The following table holds results for 20 crystals that contain cadmium, namely their formation energy and mean nearest-neighbour distance. These were computed with LDA in CP2K 2026.2. The mean atomic mass comes straight from the formula. It is not an output of the calculations.

\begin{tabular}{lrrrr}
\hline
crystal & structure & mean atomic mass (u) & formation energy (eV/atom) & mean nearest-neighbour distance (Å) \\
\hline
CdPbSe2 & R-3m & 119.39 & -0.48 & 2.86 \\
CdHg6Te4Se3 & R3m & 147.38 & -0.19 & 2.71 \\
Cd4Sb2Se & P-6m2 & 110.30 & 0.01 & 2.70 \\
ZnCdSn2Sb4 & I-4 & 112.78 & -0.01 & 2.68 \\
MgCdTeSe & Pmm2 & 85.82 & -0.70 & 2.64 \\
Ga2CdTe4 & I-4 & 108.89 & -0.34 & 2.64 \\
Cd5HgTeSe5 & P3m1 & 107.09 & -0.43 & 2.63 \\
Cd3HgTe2S2 & P3m1 & 107.14 & -0.40 & 2.59 \\
CaCdHg6S8 & P-42m & 100.78 & -0.53 & 2.53 \\
CdAs2 & I4\_122 & 87.42 & -0.03 & 2.52 \\
Y3GaCdS7 & P6\_3 & 56.11 & -1.71 & 2.47 \\
Cs2CdPbF6 & Fm-3m & 69.94 & -2.61 & 2.42 \\
ZnCdHgS3 & Imm2 & 79.09 & -0.61 & 2.41 \\
CdAsP & I2\_12\_12\_1 & 72.77 & -0.04 & 2.41 \\
MgZn2CdSe3S & Cm & 67.06 & -0.81 & 2.41 \\
CdZnS2 & P-6m2 & 60.48 & -0.59 & 2.41 \\
Zn2CdHgS4 & Pm & 71.50 & -0.67 & 2.35 \\
CdBiO3 & R3 & 73.88 & -1.09 & 2.18 \\
Ga2CdSnO6 & P-6m2 & 46.66 & -1.38 & 2.00 \\
CdGeO3 & R-3 & 46.61 & -1.69 & 1.93 \\
\hline
\end{tabular}

Now compare mean nearest-neighbour distance and mean atomic mass. Crystals with a larger mean nearest-neighbour distance mostly have a higher mean atomic mass as well. This is a tendency, not a strict rule. The trend does not hold for every pair. Compare Y3GaCdS7 with CdBiO3. The mean nearest-neighbour distance of Y3GaCdS7 is 2.47 Å, that of CdBiO3 is 2.18 Å. But the mean atomic mass of Y3GaCdS7 is lower, at 56.11 u against 73.88 u. Which crystal has the largest mean nearest-neighbour distance? It is CdPbSe2, at 2.86 Å. The smallest belongs to CdGeO3, at 1.93 Å.